## Calculated mean nearest-neighbour distance and density for crystals of space group R3m

Here are 8 crystals of space group R3m with their mean nearest-neighbour distance and density. The values come from LDA calculations run in SIESTA 5.4.2. The mean atomic mass column isn't a calculated result. It follows directly from the formula.

```
crystal     mean nearest-neighbour distance (Å)  density (g/cm³)  mean atomic mass (u)
NbTeS                                    2.5658             6.34                  84.2
AlBAs2                                   2.1747             4.33                  46.9
Ga5SbAs2P2                               2.4087             5.02                  68.2
MgSiSb2                                  2.6031             4.06                  74.0
Cd5TeSe2S2                               2.5707             5.58                  91.2
Cd2PI                                    2.5657             5.39                  95.7
Bi4Te3S3                                 2.9490             7.61                 131.5
CdHgTeSe                                 2.6773             7.04                 129.9
```

The density runs from 4.06 g/cm³ for MgSiSb2 up to 7.61 g/cm³ for Bi4Te3S3. As a rule, though with exceptions, the mean atomic mass is higher where the density is higher. This does not hold for NbTeS and Cd2PI, though: the density of NbTeS is higher (6.34 g/cm³ compared with 5.39 g/cm³), yet its mean atomic mass is lower than that of Cd2PI (84.2 u compared with 95.7 u). The atoms of Cd2PI take up more room than those of NbTeS (29.46 Å³ against 22.04 Å³ per atom). That alone makes Cd2PI the less dense crystal, even though its atoms are heavier, because density is mean atomic mass over volume per atom. Splitting the table: 4 crystals contain tellurium, and their mean density is 6.64 g/cm³, against 4.70 g/cm³ for the remaining ones. Whether all of these crystals can be made is not something these calculations show. A few exist only on paper.